**Calculated mean nearest-neighbour distance and density of crystals of space group I4/mmm**

The values in the table come from MACE-MPA-0 calculations in MACE and give the mean nearest-neighbour distance and density of 10 crystals of space group I4/mmm. The column for mean atomic mass comes from the formula alone and not from the calculations.

\begin{tabular}{lrrr}
\hline
crystal & mean nearest-neighbour distance (Å) & mean atomic mass (u) & density (g/cm³) \\
\hline
TiAu2 & 2.82 & 147.27 & 14.205 \\
Ba3SeO2 & 2.72 & 87.16 & 5.147 \\
Nb2Se5 & 2.47 & 82.95 & 3.396 \\
SrGe2 & 2.59 & 77.63 & 4.384 \\
Ba2RuO4 & 2.25 & 62.82 & 6.557 \\
Ca4Sb2O & 2.71 & 59.98 & 3.781 \\
La2NiO4 & 2.13 & 57.22 & 6.997 \\
Na2HgO2 & 2.15 & 55.71 & 5.655 \\
Sr2MoO4 & 2.15 & 47.88 & 5.378 \\
Cr4Al3 & 2.50 & 41.28 & 5.264 \\
\hline
\end{tabular}

In most cases, a crystal with a larger mean nearest-neighbour distance also has a higher mean atomic mass. An exception is Ca4Sb2O: its mean nearest-neighbour distance of 2.71 Å is larger than that of Nb2Se5 (2.47 Å), while its mean atomic mass of 59.98 u is lower than that of Nb2Se5 (82.95 u). Another exception appears with Cr4Al3 and La2NiO4. The mean nearest-neighbour distance of Cr4Al3 is larger, 2.50 Å compared with 2.13 Å for La2NiO4, but its mean atomic mass (41.28 u) is lower than that of La2NiO4 (57.22 u). The mean nearest-neighbour distance ranges from 2.13 Å for La2NiO4 to 2.82 Å for TiAu2.